### Results: band gap, effective electron mass and effective hole mass for crystals that contain cadmium

The table below lists the band gap, effective electron mass and effective hole mass of 14 crystals that contain cadmium, which I calculated with r2SCAN in VASP. I did not relax the structures with the method used for these numbers. They were relaxed with PBEsol first.

| crystal | structure | band gap (eV) | electron mass (mₑ) | hole mass (mₑ) |
|---|---|---|---|---|
| MgCdF4 | P4/mmm | 4.652 | 0.470 | 2.0 |
| Li2CdGeO4 | C2/m | 2.595 | 0.381 | 1.5 |
| CdP2O6 | P-31m | 4.859 | 0.372 | 1.4 |
| Mg3CdO4 | Cm | 1.925 | 0.327 | 2.3 |
| CdAgAsO4 | Cmcm | 0.571 | 0.270 | 1.7 |
| MgCdGeSnO6 | R3 | 2.208 | 0.256 | 1.9 |
| Cd2Pb3SeS4 | R3m | 0.859 | 0.215 | 0.3 |
| ScInCd3O6 | R3m | 0.975 | 0.214 | 1.2 |
| Mg2ZnCdSe4 | P3m1 | 1.853 | 0.163 | 0.5 |
| MgCdTe2 | P-4m2 | 2.098 | 0.157 | 0.3 |
| MgCd3O4 | P3m1 | 0.504 | 0.144 | 0.5 |
| Cd3SeS2 | P31m | 1.425 | 0.138 | 0.4 |
| MgZnCd2Se4 | Pm | 1.708 | 0.138 | 0.4 |
| Mg2Cd2HgSe4S | Pm | 0.935 | 0.124 | 0.3 |

Sorting by effective electron mass roughly sorts by effective hole mass too, since larger effective electron masses tend to come with larger effective hole masses. I note Cd2Pb3SeS4 against MgCd3O4 as an exception: the effective electron mass is 0.215 mₑ vs. 0.144 mₑ, so the effective electron mass of Cd2Pb3SeS4 is larger, while its effective hole mass, 0.3 mₑ, is smaller than the 0.5 mₑ I get for MgCd3O4. Cd2Pb3SeS4 and ScInCd3O6 have nearly the same effective electron mass (0.215 mₑ and 0.214 mₑ) but clearly different effective hole masses: 0.3 mₑ and 1.2 mₑ. Mean effective hole mass: 0.4 mₑ for the 5 crystals that contain selenium, 1.4 mₑ for the others.

Whether every crystal here can actually be made is not something these calculations show. Some are only known on paper.